### Calculated density of states near the Fermi level and work function for sheets that contain tellurium

The table below lists the density of states near the Fermi level and work function of 9 sheets that contain tellurium, all calculated with PBE in GPAW. The atomic positions and cells were relaxed with PBE+D3(BJ) first, and the calculations here were run on those structures.

| crystal | form | DOS within 0.2 eV of the Fermi level (states/eV per atom) | work function (eV) |
|---|---|---|---|
| FeTe | 2 layers | 0.641 | 4.222 |
| ZrHfNbTe6 | single layer | 0.526 | 4.630 |
| PtTe | 2 layers | 0.468 | 4.536 |
| TiSbTe2Se2 | single layer | 0.350 | 5.118 |
| In2Te3 | 2 layers | 0.340 | 5.184 |
| ZrTe2 | parallel, Te over a deeper Te | 0.313 | 4.802 |
| Zr2HfSnTe8 | single layer | 0.291 | 4.924 |
| WMoTe4 | 2 layers | 0.234 | 4.411 |
| WTe2 | 3 layers | 0.203 | 4.356 |

The density of states near the Fermi level and the work function don't appear to be related in any obvious way here. Of all the crystals listed, In2Te3 has the largest work function and FeTe the smallest work function: 5.184 eV and 4.222 eV, respectively.